Crystals of space group P-4m2 that contain phosphorus compared by band gaps

For 9 crystals of space group P-4m2 that contain phosphorus, the band gaps were calculated with HSE06@PBE, using GPAW 26.7.0. The results are collected in the table that follows. The crystal structures used here had previously been relaxed with PBEsol. The mean atomic mass is included for reference. It depends only on the formula and not on any calculation.

<table>
<tr><th>crystal</th><th>mean atomic mass (u)</th><th>band gap (eV)</th></tr>
<tr><td>GaInP2</td><td>62</td><td>1.752</td></tr>
<tr><td>In6AsP5</td><td>77</td><td>1.137</td></tr>
<tr><td>Al6AsP5</td><td>33</td><td>2.124</td></tr>
<tr><td>Ga3AsP2</td><td>58</td><td>2.042</td></tr>
<tr><td>Ga4AsP3</td><td>56</td><td>2.047</td></tr>
<tr><td>Ga6AsP5</td><td>54</td><td>2.099</td></tr>
<tr><td>Al2SbP</td><td>52</td><td>1.227</td></tr>
<tr><td>GaIn2As2P</td><td>80</td><td>0.770</td></tr>
<tr><td>Al4AsP3</td><td>34</td><td>2.083</td></tr>
</table>

The band gap ranges from 0.770 eV for GaIn2As2P to 2.124 eV for Al6AsP5. Broadly speaking, band gap and mean atomic mass move in opposite directions in this table. One departure from the rule concerns Ga3AsP2 and Al2SbP. Although Ga3AsP2 has the larger band gap (2.042 eV, compared with 1.227 eV), its mean atomic mass of 58 u is higher than the 52 u of Al2SbP. Averaged over the 3 crystals that contain indium, the band gap is 1.220 eV. For the remainder, the average is 1.937 eV.